### Debye temperature and lattice parameter a of crystals of the Cu3Au type

Here you find 15 crystals of the Cu3Au type, each with its Debye temperature and lattice parameter a. These numbers come from PET-OMat-S calculations run in UPET 0.3.1.

| crystal | elastic Debye temperature (K) | a (Å) |
|---|---|---|
| Cu3Au | 262.68 | 3.77 |
| FePt3 | 287.95 | 3.91 |
| LaGa3 | 247.52 | 4.48 |
| FeRu3 | 526.33 | 3.74 |
| FePd3 | 337.82 | 3.89 |
| RhRu3 | 530.79 | 3.81 |
| TiPd3 | 391.04 | 3.92 |
| Ru3Ge | 207.49 | 3.84 |
| TaPd3 | 231.42 | 3.97 |
| Mg3Bi | 147.21 | 4.63 |
| NiCu3 | 377.60 | 3.58 |
| LaBi3 | 156.82 | 5.02 |
| Pd3Ir | 306.24 | 3.91 |
| FeNi3 | 490.28 | 3.53 |
| Pd3Pt | 242.68 | 3.94 |

On the whole, a larger lattice parameter a tends to come with a lower Debye temperature. This does not hold for TiPd3 and Cu3Au. The lattice parameter a of TiPd3 is larger (3.92 Å against 3.77 Å), but its Debye temperature of 391.04 K is higher than the 262.68 K of Cu3Au. Compare LaGa3 with Ru3Ge as well: with 4.48 Å against 3.84 Å, LaGa3 has the larger lattice parameter a, but with 247.52 K against 207.49 K, its Debye temperature is higher. Splitting the table helps here: the 3 crystals that contain ruthenium have an average Debye temperature of 421.54 K, the other crystals one of 289.94 K.